## Films with (110) faces, with calculated density of states near the Fermi level and maximum atomic spin moment

The following values of density of states near the Fermi level and maximum atomic spin moment were obtained by calculation for 10 films with (110) faces. All calculations used LDA as implemented in FLEUR MaX-R8.1. Before these calculations, the structures were relaxed with PBE, which is not the method used here.

```
crystal,crystal structure,film,DOS within 0.2 eV of the Fermi level (states/eV per atom),max. spin moment of an atom (μB)
FeCo(110),CsCl type,12.1 Å,0.768,2.8
FeNi(110),P4/mmm,10.7 Å,0.963,2.9
Ti2W3(110),–,"11 Å, Ti at the surface",1.359,0.0
CrAu4(110),I4/m,13.9 Å,0.539,3.5
Ni2PdPt(110),Pmmm,8.7 Å,1.820,0.8
BeCo(110),CsCl type,11.0 Å,1.069,0.8
Ti2AlHg(110),–,"8 Å, Hg at the surface",1.211,0.0
Fe2CoPd(110),P4/mmm,7.8 Å,0.974,2.9
TiGaCo2(110),–,"8 Å, Ga at the surface",0.989,0.0
TiCo2Pt(110),–,"8 Å, Pt at the surface",1.435,1.4
```

- Averaged over the 3 crystals that contain iron, the maximum atomic spin moment is 2.9 μB, against 0.9 μB for the remaining crystals.
- The data indicate that a lower density of states near the Fermi level is usually found alongside a larger maximum atomic spin moment.
- Against the tendency, TiCo2Pt(110) shows a larger maximum atomic spin moment than TiGaCo2(110) (1.4 μB against 0.0 μB) together with a higher density of states near the Fermi level (1.435 states/eV per atom against 0.989 states/eV per atom).
- A further exception concerns Ni2PdPt(110) and Ti2AlHg(110). Ni2PdPt(110) has the larger maximum atomic spin moment of the two (0.8 μB against 0.0 μB), yet its density of states near the Fermi level is higher than that of Ti2AlHg(110) (1.820 states/eV per atom against 1.211 states/eV per atom).